### Crystals that contain iron: net spin moments per atom

Below are 8 crystals that contain iron with their net spin moments per atom. The values come from calculations with rev-vdW-DF2, run in VASP. The crystal structures were relaxed beforehand with a different method, PBE. The mean atomic mass comes from the formula, not from the calculations.

```
crystal,structure,net moment per atom (μB),mean atomic mass (u)
Fe2Ni5Pt,Pmmm,1.2,75
FeB,Cmcm,0.6,33
Fe7Ge4,P-6m2,1.1,62
Fe2CoNi5,Pmmm,1.3,58
MnFe2Co,P4mm,2.0,56
MnFeB8,P2/m,0.0,20
FeGe,P6/mmm,0.7,64
Fe5Co2Ni3,P4/mmm,1.8,57
```

The largest value of the net spin moment per atom is 2.0 μB, for MnFe2Co. The smallest is 0.0 μB, for MnFeB8. The net spin moment per atom and the mean atomic mass show no clear relation in this table. Among the crystals, 3 contain cobalt. On average, their net spin moment per atom is 1.7 μB. The remaining crystals average 0.7 μB.